### Net spin moment per atom and band gap for a set of sheets that contain chromium

Listed below are the net spin moment per atom and band gap of 10 sheets that contain chromium. All values were obtained from calculations with rVV10 in the unnamed plane-wave code.

```
crystal,form,net moment per atom (μB),band gap (eV)
CrCl3,2 layers,0.750,1.8
Cr2SiGeSe6,single layer,0.600,0.9
CrClO,2 layers,1.000,0.8
CrSBr,single layer,1.000,0.6
CrSiTe3,3 layers,0.600,0.5
Cr2SiGeTe6,single layer,0.600,0.4
CrH2O2,single layer,0.800,0.2
CrTe2,3 layers,0.823,0.0
VCr2Te4Se2,single layer,0.605,0.0
CrSe2,"parallel, Se over a deeper Se",0.711,0.0
```

No consistent connection is found between the band gap and the net spin moment per atom of the crystals listed. A mean net spin moment per atom of 0.600 μB is found for the 3 crystals that contain silicon, compared with 0.813 μB for the rest.